### Calculated maximum atomic spin moment, transverse speed of sound and mean nearest-neighbour distance of crystals with the cubic perovskite structure

Each row holds one of 10 crystals with the cubic perovskite structure. The columns give the maximum atomic spin moment, transverse speed of sound and mean nearest-neighbour distance, calculated with r2SCAN in VASP 6.6.1.

\begin{tabular}{lrrr}
\hline
crystal & max. spin moment of an atom (μB) & transverse speed of sound (km/s) & mean nearest-neighbour distance (Å) \\
\hline
KFeF3 & 3.72 & 3.19 & 2.21 \\
KMnF3 & 4.62 & 3.02 & 2.27 \\
KCoF3 & 2.76 & 2.35 & 2.18 \\
BaCrO3 & 2.11 & 3.55 & 2.12 \\
BaFeO3 & 3.45 & 3.85 & 2.13 \\
GdGaO3 & 6.75 & 3.77 & 2.07 \\
CsMnF3 & 4.63 & 2.61 & 2.34 \\
MnTlF3 & 4.62 & 2.06 & 2.29 \\
RbMnF3 & 4.63 & 2.83 & 2.29 \\
SrFeO3 & 3.36 & 4.31 & 2.08 \\
\hline
\end{tabular}

- As a rule, a higher transverse speed of sound comes with a smaller mean nearest-neighbour distance. The trend is clear but not strict.
- KMnF3 and KCoF3 form an exception. The transverse speed of sound of KMnF3 is 3.02 km/s, against 2.35 km/s for KCoF3. The mean nearest-neighbour distance of KMnF3 is 2.27 Å, which is larger than the 2.18 Å of KCoF3.
- Among these crystals, the transverse speed of sound is highest for SrFeO3 (4.31 km/s). It is lowest for MnTlF3 (2.06 km/s).
- A mean transverse speed of sound of 3.87 km/s holds for the 4 crystals that contain oxygen. The remaining crystals give a mean of 2.68 km/s.